## Crystals that contain bromine: volume per atom and band gap

The table lists the volume per atom and band gap of 10 crystals that contain bromine. All values were calculated with rev-vdW-DF2 in Quantum ESPRESSO.

\begin{tabular}{lrr}
\hline
crystal & volume per atom (Å³) & band gap (eV) \\
\hline
GaInBr2Cl2 (C2/m) & 27.07 & 1.768 \\
BiBr3 (P2\_1/c) & 35.96 & 2.614 \\
RhSBr (Pmmn) & 22.03 & 0.000 \\
GaCBr (P-3m1) & 17.25 & 0.000 \\
SrSnBr4 (P4/nmm) & 31.34 & 2.406 \\
Cu2SeBr2 (Pmmm) & 26.17 & 0.000 \\
AuBr (P4\_2/ncm) & 27.77 & 1.389 \\
TeBr (C2/m) & 33.18 & 0.613 \\
WBiBr (P-6m2) & 23.41 & 0.000 \\
GeSnBr2O2 (P4mm) & 18.59 & 0.000 \\
\hline
\end{tabular}

As a rule, a larger volume per atom goes with a larger band gap in this table. The tendency does not hold for TeBr and GaInBr2Cl2. The volume per atom of TeBr is 33.18 Å³, that of GaInBr2Cl2 is 27.07 Å³. The band gap of TeBr is 0.613 eV, that of GaInBr2Cl2 is 1.768 eV, so it is smaller for TeBr.